Crystals of space group Cc: density and mean nearest-neighbour distance

I calculated the density and mean nearest-neighbour distance of 7 crystals of space group Cc with WC, using SIESTA, and the values are collected in the table below. I added the mean atomic mass for comparison, but it comes straight from the formula rather than from the calculations.

| crystal | density (g/cm³) | mean atomic mass (u) | mean nearest-neighbour distance (Å) |
|---|---|---|---|
| Mg2In4SbAs | 5.841 | 88 | 2.85 |
| Ga2S3 | 3.684 | 47 | 2.27 |
| Ge2N2O | 4.701 | 38 | 1.82 |
| GaInS3 | 3.971 | 56 | 2.31 |
| ZrSiN2O | 3.512 | 33 | 1.74 |
| Cu2SnS3 | 4.770 | 57 | 2.30 |
| TiSiN2O | 2.817 | 24 | 1.72 |

- I get the largest mean nearest-neighbour distance for Mg2In4SbAs (2.85 Å) and the smallest mean nearest-neighbour distance for TiSiN2O (1.72 Å).
- As far as I can see, mean atomic mass and mean nearest-neighbour distance tend to rise together here.
- One case that goes against this is Cu2SnS3 and GaInS3: Cu2SnS3 has the higher mean atomic mass of the two (57 u against 56 u), yet its mean nearest-neighbour distance of 2.30 Å is smaller than the 2.31 Å of GaInS3.